**Point defects in crystals that contain cadmium: calculated maximum gap near the Fermi level, distance to the site's neighbours and change in volume per atom**

For this numerical experiment the maximum gap near the Fermi level, distance to the site's neighbours and change in volume per atom of 10 point defects in crystals that contain cadmium were calculated with PBEsol, using VASP, and the results are collected in the following table.

```json
[
  {"crystal": "CdSnO3", "crystal structure": "R32", "defect": "Nb-doped, cell of 40 atoms", "max. gap near the Fermi level (eV)": 0.680, "mean distance to neighbours (Å)": 2.012, "change in volume (%)": 0.8},
  {"crystal": "ZnCd2Se3", "crystal structure": "P3m1", "defect": "Mg-doped, cell of 36 atoms", "max. gap near the Fermi level (eV)": 0.647, "mean distance to neighbours (Å)": 2.609, "change in volume (%)": 0.8},
  {"crystal": "BeCd2HgSe4", "crystal structure": "Pmm2", "defect": "As-doped, cell of 32 atoms", "max. gap near the Fermi level (eV)": 0.306, "mean distance to neighbours (Å)": 2.431, "change in volume (%)": -0.4},
  {"crystal": "CdTe", "crystal structure": "R3m", "defect": "12.5% Cl, +1% biaxial strain in the (111) plane", "max. gap near the Fermi level (eV)": 0.230, "mean distance to neighbours (Å)": 2.802, "change in volume (%)": -0.2},
  {"crystal": "MgCd3O4", "crystal structure": "P-43m", "defect": "16.7% Y", "max. gap near the Fermi level (eV)": 0.493, "mean distance to neighbours (Å)": 2.149, "change in volume (%)": 1.8},
  {"crystal": "Zn4CdSe5", "crystal structure": "R3m", "defect": "S-doped, cell of 30 atoms", "max. gap near the Fermi level (eV)": 0.978, "mean distance to neighbours (Å)": 2.448, "change in volume (%)": -0.9},
  {"crystal": "Cd4Se3S", "crystal structure": "P-43m", "defect": "In-doped, cell of 32 atoms", "max. gap near the Fermi level (eV)": 0.470, "mean distance to neighbours (Å)": 2.611, "change in volume (%)": 1.1},
  {"crystal": "ZnCdSiO4", "crystal structure": "I2_12_12_1", "defect": "Sb-doped, cell of 28 atoms", "max. gap near the Fermi level (eV)": 1.204, "mean distance to neighbours (Å)": 1.959, "change in volume (%)": 5.1},
  {"crystal": "CdSe2", "crystal structure": "Pa-3", "defect": "I-doped, cell of 24 atoms", "max. gap near the Fermi level (eV)": 0.209, "mean distance to neighbours (Å)": 2.927, "change in volume (%)": 2.2},
  {"crystal": "Cd2SeS", "crystal structure": "R3m", "defect": "14.3% As, −3% biaxial strain in the (0001) plane", "max. gap near the Fermi level (eV)": 0.486, "mean distance to neighbours (Å)": 2.545, "change in volume (%)": 0.8}
]
```

- The maximum gap near the Fermi level and the distance to the site's neighbours broadly move in opposite directions, so that crystals whose maximum gap near the Fermi level is larger usually have a smaller distance to the site's neighbours.
- An exception to the trend appears when Mg-doped ZnCd2Se3 is compared with As-doped BeCd2HgSe4. The maximum gap near the Fermi level of Mg-doped ZnCd2Se3, 0.647 eV, is larger than that of As-doped BeCd2HgSe4, 0.306 eV, and still its distance to the site's neighbours is larger, 2.609 Å against 2.431 Å.
- The calculated maximum gap near the Fermi level reaches its largest value for Sb-doped ZnCdSiO4, namely 1.204 eV, and its smallest for I-doped CdSe2, namely 0.209 eV.
- Averaged over the 3 crystals that contain zinc, the maximum gap near the Fermi level comes to 0.943 eV, compared with 0.411 eV for the others.